## Computed values for films that contain silicon: ionisation energy and minimum direct gap

Calculated ionisation energy and minimum direct gap are given for 6 films that contain silicon. The calculations were done with PBEsol in SIESTA 5.4.2. A separate method, LDA, was used earlier to relax the structures.

| crystal | crystal structure | film | ionisation energy (eV) | minimum direct gap (eV) |
|---|---|---|---|---|
| HfSiO4(110) | I4_1/amd | 9.2 Å | 7.8 | 4.6 |
| ZrSiO4(110) | I4_1/amd | 4.6 Å | 7.7 | 4.1 |
| MgSiO3(001) | Pnma | 7.1 Å | 6.7 | 3.4 |
| Si2GeN4(010) | P2_1/m | 5.9 Å | 6.1 | 1.6 |
| Si2Ge2SnC(100) | Imm2 | 3.8 Å | 4.9 | 1.2 |
| SiGe2C(11-20) | R3m | 3.5 Å | 4.8 | 0.9 |

The order by minimum direct gap and the order by ionisation energy are identical, without exception. At the top of the range in minimum direct gap stands HfSiO4(110), with 4.6 eV. At the bottom stands SiGe2C(11-20), with 0.9 eV.